The transverse speed of sound, maximum zone-centre phonon frequency without LO shift, mean nearest-neighbour distance and shear modulus given here for 14 crystals that contain cobalt were obtained by calculation, with EAM as the method and LAMMPS as the code.

| crystal | transverse speed of sound (km/s) | max. phonon at Γ, no LO shift (cm⁻¹) | mean nearest-neighbour distance (Å) | shear modulus (GPa) |
|---|---|---|---|---|
| Fe2CoNi2 (R3m) | 2.524 | 289.28 | 2.507 | 54.42 |
| CoAg3 (Pmm2) | 1.989 | 197.48 | 2.778 | 39.96 |
| CoAg3 (Pmmm) | 2.052 | 204.87 | 2.749 | 42.73 |
| Fe2CoPt (Cmmm) | 1.857 | 268.97 | 2.558 | 43.91 |
| Fe2CoNi4Pd (C2/m) | 2.545 | 302.22 | 2.549 | 58.64 |
| Co2Ni3Pd2Pt (Pmm2) | 2.221 | 270.30 | 2.547 | 57.84 |
| Co2NiCu (P4/mmm) | 2.784 | 309.78 | 2.513 | 68.80 |
| CoCu3 (Pmmm) | 2.495 | 289.68 | 2.523 | 55.34 |
| Fe5Co4Ni (R-3m) | 2.746 | 286.25 | 2.454 | 63.01 |
| CoNiPt2 (Cmmm) | 1.922 | 246.50 | 2.603 | 61.04 |
| Ta2Co9Mo (R3m) | 2.225 | 295.82 | 2.555 | 55.50 |
| CoCu2 (CdI2 type) | 2.506 | 255.10 | 2.532 | 55.79 |
| CoCu2Pt (R3m) | 1.875 | 273.30 | 2.554 | 45.10 |
| CoNiCuPt (Pmmm) | 2.096 | 282.03 | 2.539 | 58.59 |

In general, a larger mean nearest-neighbour distance goes along with a lower transverse speed of sound in these crystals, with some exceptions. Not every pair fits the tendency. The mean nearest-neighbour distance of CoAg3 (Pmm2) (2.778 Å) is larger than that of Fe2CoPt (2.558 Å), but the transverse speed of sound of CoAg3 (Pmm2), 1.989 km/s, is higher than the 1.857 km/s found for Fe2CoPt. The largest mean nearest-neighbour distance in this set belongs to CoAg3 (Pmm2) (2.778 Å), and the smallest mean nearest-neighbour distance belongs to Fe5Co4Ni (2.454 Å).